## Computed volume per atom and density for crystals that contain phosphorus

Calculations with SevenNet-l3i5, run in SevenNet, supply the volume per atom and density of the 7 crystals that contain phosphorus in the table. Unlike the other columns, the mean atomic mass needs no calculation, since the formula fixes it.

| crystal | volume per atom (Å³) | density (g/cm³) | mean atomic mass (u) |
|---|---|---|---|
| AlB2PN2 (Imm2) | 13.63 | 2.184 | 18 |
| Al3GaP4 (P-43m) | 20.81 | 2.739 | 34 |
| Zn3P2 (P4_2/nmc) | 18.89 | 4.538 | 52 |
| AlIn3As3P (Amm2) | 27.28 | 4.771 | 78 |
| In3BiAs3P (Amm2) | 30.33 | 5.537 | 101 |
| BaFe2P2 (I4/mmm) | 18.10 | 5.706 | 62 |
| HfTiSbP (P6_3mc) | 19.48 | 8.078 | 95 |

Of all entries, In3BiAs3P shows the largest volume per atom (30.33 Å³), while AlB2PN2 shows the smallest (13.63 Å³). As a rule, the crystals with the larger volume per atom also show the higher mean atomic mass. Al3GaP4 and BaFe2P2 run against this trend: Al3GaP4 has the larger volume per atom (20.81 Å³ against 18.10 Å³), yet its mean atomic mass is lower, 34 u against 62 u.